### Crystals that contain tellurium, with calculated mean nearest-neighbour distance and density

The mean nearest-neighbour distance and density listed here for 7 crystals that contain tellurium are calculated values. We obtained them with PBEsol in the unnamed plane-wave code. The mean atomic mass in the table is not a result of the calculations. It follows directly from the formula. Whether all of these crystals can be made is not something these calculations show. A few of them exist only on paper.

| crystal | structure | mean nearest-neighbour distance (Å) | mean atomic mass (u) | density (g/cm³) |
|---|---|---|---|---|
| Zn5CdTe6 | P31m | 2.64 | 100.4 | 5.78 |
| InCuTeS | P1 | 2.40 | 84.5 | 5.66 |
| Pd6Te5Se | R32 | 2.73 | 113.0 | 9.15 |
| Ga2InCuTe4 | I-42m | 2.64 | 103.5 | 5.61 |
| InCuTe2 | R3m | 2.62 | 108.4 | 6.11 |
| Ta4AlTe4Se4 | F-43m | 2.55 | 121.3 | 8.20 |
| CsTe2S6 | R-3m | 2.66 | 64.5 | 3.62 |

As a rule, the density is higher where the mean atomic mass is higher. This is a tendency, not a strict law. Ga2InCuTe4 and Zn5CdTe6 are an example where the tendency fails: the mean atomic mass of Ga2InCuTe4 is higher (103.5 u against 100.4 u), and still its density, 5.61 g/cm³, is lower than the 5.78 g/cm³ found for Zn5CdTe6. Pd6Te5Se has the highest density in the table, at 9.15 g/cm³. The lowest density belongs to CsTe2S6, at 3.62 g/cm³.